We calculated the volume per atom, formation energy and band gap of 11 crystals that contain sulfur with PBE+D3(BJ) in CP2K 2026.2. The table reports the results. The mean atomic mass in the table comes from the chemical formula, not from the calculations. Measured band gaps are usually larger than those calculated with PBE+D3(BJ).

```
crystal      structure  mean atomic mass (u)  volume per atom (Å³)  formation energy (eV/atom)  band gap (eV)
SeS3            P3_121                  43.8                23.520                     -0.0545          0.923
Sb4Te3S3          P2/m                  96.6                27.785                     -0.1926          0.000
GeSnS4          I4_1/a                  53.3                23.615                     -0.3926          0.838
InBi2SbS6           Cm                  84.7                23.749                     -0.4272          0.759
Zn3CdTe2SeS         Cm                  84.3                26.200                     -0.5284          0.733
Zn4TeS3             Cm                  60.7                21.636                     -0.7437          0.840
NaBiS2          P4/mmm                  74.0                22.760                     -0.8085          0.000
Li3PSe3S            Cm                  40.1                20.991                     -0.8162          1.897
NaBiS2            R-3m                  74.0                23.564                     -0.9035          1.452
MgZn2Cd2S5         R3m                  54.0                22.435                     -0.9177          1.424
NaS           P6_3/mmc                  27.5                21.141                     -0.9751          1.260
```

The volume per atom and the formation energy mostly rise together in this table. The tendency does not hold for Zn3CdTe2SeS and SeS3. Although the volume per atom is larger for Zn3CdTe2SeS, at 26.200 Å³ compared with 23.520 Å³, its formation energy of -0.5284 eV/atom is lower than the -0.0545 eV/atom of SeS3. With a volume per atom of 23.615 Å³, GeSnS4 is close to NaBiS2 (R-3m) at 23.564 Å³. Its formation energy of -0.3926 eV/atom, however, lies well apart from the -0.9035 eV/atom of NaBiS2 (R-3m).